What follows is a table of maximum zone-centre phonon frequency without LO shift, density and minimum optical phonon frequency for 9 crystals of three elements, computed with PET-OMAD-S in UPET 0.3.1.

\begin{tabular}{lrrrr}
\hline
crystal & structure & max. phonon at Γ, no LO shift (cm⁻¹) & density (g/cm³) & min. optical phonon at Γ (cm⁻¹) \\
\hline
Lu2Mg9Sc & P-3m1 & 242 & 3.641 & 40.9 \\
Li2MgIn & Heusler & 330 & 3.472 & 144.5 \\
ZnGeN2 & R3m & 762 & 5.995 & 120.0 \\
HfWO4 & P2\_1 & 741 & 10.972 & 108.4 \\
Nb6SnPb & Pm-3 & 199 & 9.941 & 74.3 \\
ZnPdPb8 & C222 & 133 & 10.996 & 24.7 \\
ZrSi3Ge4 & Pmm2 & 378 & 4.210 & -41.0 \\
ScBN2 & Pna2\_1 & 938 & 3.857 & 115.7 \\
MgCO3 & R-3c & 1434 & 3.009 & 212.1 \\
\hline
\end{tabular}

There is a tendency for minimum optical phonon frequency and maximum zone-centre phonon frequency without LO shift to rise together: where the minimum optical phonon frequency is higher, the maximum zone-centre phonon frequency without LO shift is usually higher too. Nb6SnPb goes against this: its minimum optical phonon frequency is higher than that of ZrSi3Ge4 (74.3 cm⁻¹ against -41.0 cm⁻¹), yet its maximum zone-centre phonon frequency without LO shift is lower, 199 cm⁻¹ against 378 cm⁻¹. MgCO3 has the highest maximum zone-centre phonon frequency without LO shift here (1434 cm⁻¹), and ZnPdPb8 the lowest (133 cm⁻¹).

In the table above, any negative phonon frequency should be read as an imaginary one. That tells you the structure is not stable as it stands.